For 21 crystals that contain selenium the table gives minimum direct gaps. The numbers were calculated with PBE+D3(BJ), run in VASP. The crystal structures were relaxed beforehand with PBE, a different method from the one used here. No calculation is needed for the mean atomic mass, since the formula fixes it.

| crystal | structure | minimum direct gap (eV) | mean atomic mass (u) |
|---|---|---|---|
| Cd2TeSe | P3m1 | 0.20 | 107.85 |
| Zn3Cd3Te4Se2 | P3m1 | 0.21 | 100.14 |
| BaCdSeO | Pm | 0.38 | 86.18 |
| Cd5Te2SeS2 | I-4m2 | 0.39 | 96.03 |
| Sn4Se5S3 | Cm | 0.41 | 80.49 |
| SnSeS | Imma | 0.43 | 76.58 |
| CdSe | zinc blende | 0.49 | 95.69 |
| Cd4SeS3 | P3m1 | 0.67 | 78.10 |
| ZnIn2Se4 | I-42m | 0.84 | 87.27 |
| ZnCd2PbSe4 | P3m1 | 0.95 | 101.66 |
| ZnSe2 | Pa-3 | 0.95 | 74.44 |
| Ga2Se3 | Cc | 1.00 | 75.27 |
| KSbSe2 | P2/c | 1.25 | 79.70 |
| MgCdSe2 | P3m1 | 1.31 | 73.66 |
| Zn5Se3S2 | I-4m2 | 1.41 | 62.79 |
| Zn4SeS3 | P3m1 | 1.44 | 54.58 |
| AlAgSeS | Cc | 1.44 | 61.47 |
| BiSeI | Pnma | 1.61 | 138.28 |
| NaGaSe2 | I4/mcm | 1.67 | 62.66 |
| Na3BiSe3 | P2_13 | 1.93 | 73.55 |
| K3GaSe3 | P2_1/c | 2.18 | 60.56 |

Crystals with a higher mean atomic mass tend to have a smaller minimum direct gap, though not in every case. BiSeI breaks this: its mean atomic mass is higher than that of SnSeS, 138.28 u against 76.58 u, yet its minimum direct gap is larger, 1.61 eV against 0.43 eV. The largest minimum direct gap belongs to K3GaSe3, at 2.18 eV, and the smallest minimum direct gap to Cd2TeSe, at 0.20 eV. Whether all of these crystals can be made is not something these calculations show. Some exist only on paper so far.